## Sheets that contain hafnium: electron affinity and ionisation energy

Here we report the electron affinity and ionisation energy for 11 sheets that contain hafnium, all calculated with PBEsol using Quantum ESPRESSO.

```
crystal	electron affinity (eV)	ionisation energy (eV)
ZrHf3S12	4.951	5.9
HfSn3S8	5.891	6.8
Hf4SeS7	5.192	6.2
Zr3HfS12	4.962	5.9
Hf3Se2S4	5.082	5.9
Zr2Hf4Se11S	5.122	5.6
HfSO4	4.940	5.0
HfSnO3	2.033	5.5
HfSnN2Cl2	5.518	7.0
Hf4PtSnS12	5.013	6.3
Zr2Hf4Se7S5	5.167	5.8
```

In most cases, a crystal whose electron affinity is larger also has a higher ionisation energy. The tendency does not hold for Zr2Hf4Se11S and ZrHf3S12. Although Zr2Hf4Se11S has a larger electron affinity (5.122 eV, against 4.951 eV for ZrHf3S12), its ionisation energy of 5.6 eV is lower than the 5.9 eV of ZrHf3S12.

Averaged over the 4 crystals that contain tin, the ionisation energy comes to 6.4 eV. The other crystals give a mean of 5.8 eV. HfSO4 and Hf4PtSnS12 have nearly the same electron affinity (4.940 eV and 5.013 eV) but clearly different ionisation energies (5.0 eV and 6.3 eV). HfSO4 shows the lowest ionisation energy (5.0 eV), while HfSnN2Cl2 shows the highest (7.0 eV).